Point defects in crystals that contain arsenic and their maximum shift of a host atom and outward shift of the neighbours

For 8 point defects in crystals that contain arsenic, the maximum shift of a host atom and outward shift of the neighbours given below were obtained from PBE calculations carried out in CP2K.

| crystal | crystal structure | defect | max. shift of a host atom (Å) | mean outward shift of neighbours (Å) |
|---|---|---|---|---|
| Al4AsP3 | P-43m | As-on-Al antisite, cell of 32 atoms | 0.16 | 0.140 |
| SrPtAs | P6_3/mmc | Pt vacancy, cell of 23 atoms | 0.05 | 0.052 |
| Ga3InAsP3 | P3m1 | Ga-on-As antisite, cell of 32 atoms | 0.06 | 0.014 |
| GaInAsP | I2_12_12_1 | P-on-Ga antisite, cell of 32 atoms | 0.07 | −0.018 |
| In2AsP | P-4m2 | P-on-In antisite, cell of 32 atoms | 0.16 | −0.127 |
| In3AsP2 | P3m1 | In vacancy (next to 4 P), cell of 23 atoms | 0.21 | −0.148 |
| TaAsO5 | Pnma | O vacancy (site 1 of 4), cell of 27 atoms | 0.33 | −0.309 |
| In4AsN3 | P-43m | In vacancy, cell of 31 atoms | 2.23 | −0.777 |

The outward shift of the neighbours ranges from −0.777 Å for the In vacancy in In4AsN3 to 0.140 Å for the As-on-Al antisite in Al4AsP3. A larger maximum shift of a host atom is, for most entries, accompanied by a smaller outward shift of the neighbours. Compared with the Ga-on-As antisite in Ga3InAsP3, the As-on-Al antisite in Al4AsP3 combines a larger maximum shift of a host atom (0.16 Å versus 0.06 Å) with a larger outward shift of the neighbours (0.140 Å versus 0.014 Å), contrary to the tendency stated above. The mean outward shift of the neighbours is −0.028 Å for the 5 crystals that contain phosphorus and −0.345 Å for all other crystals in the table.